PET-MAD-S 1.6 calculations in UPET gave the elastic constant C13 and elastic constant C12 listed here for 12 crystals of space group P6_3mc.

| crystal | C13 (GPa) | C12 (GPa) |
|---|---|---|
| LiAlPI | 6.2 | 37.7 |
| CsSnAs | 13.0 | 15.0 |
| NaSnN | 18.3 | 47.0 |
| NaSnP | 20.0 | 21.5 |
| H4NF | 26.8 | 30.6 |
| HgZnTe2 | 27.0 | 32.1 |
| SiGe | 31.1 | 50.6 |
| MgZnSe2 | 32.2 | 39.5 |
| ScGaAu | 64.4 | 99.5 |
| TaSnC2 | 117.8 | 118.9 |
| Ti2VSiC2 | 123.1 | 100.9 |
| Ti2WSiC2 | 147.7 | 109.4 |

Crystals with a higher elastic constant C13 mostly have a higher elastic constant C12 as well. One exception is NaSnP compared with LiAlPI: a higher elastic constant C13 (20.0 GPa against 6.2 GPa), but a lower elastic constant C12 (21.5 GPa against 37.7 GPa). A further exception: with 27.0 GPa against 18.3 GPa, HgZnTe2 has a higher elastic constant C13 than NaSnN, yet a lower elastic constant C12 (32.1 GPa against 47.0 GPa). Ti2WSiC2 has the highest elastic constant C13 in the table, 147.7 GPa, and LiAlPI the lowest elastic constant C13, 6.2 GPa.